Crystals of space group P2_1/m that contain copper: density and lattice parameter a

For 9 crystals of space group P2_1/m that contain copper we give the density and lattice parameter a. All values were computed with PET-MAD-S 1.6 using UPET 0.3.1.

```
crystal  density (g/cm³)  a (Å)
CuAg2Sn            9.541  4.800
CuAu2Sn           13.408  5.389
AlCu               5.574  6.196
Ti2AlCu            5.090  5.643
Al4CuRu            4.690  4.134
Al2CuAu            8.389  6.195
In2CuSn            7.690  5.242
CuPd2Sn           10.582  5.086
NiCu2Ag            9.556  4.576
```

At 6.196 Å, the lattice parameter a of AlCu is the largest in the table. That of Al4CuRu, 4.134 Å, is the smallest. The lattice parameter a and the density appear unrelated for these crystals.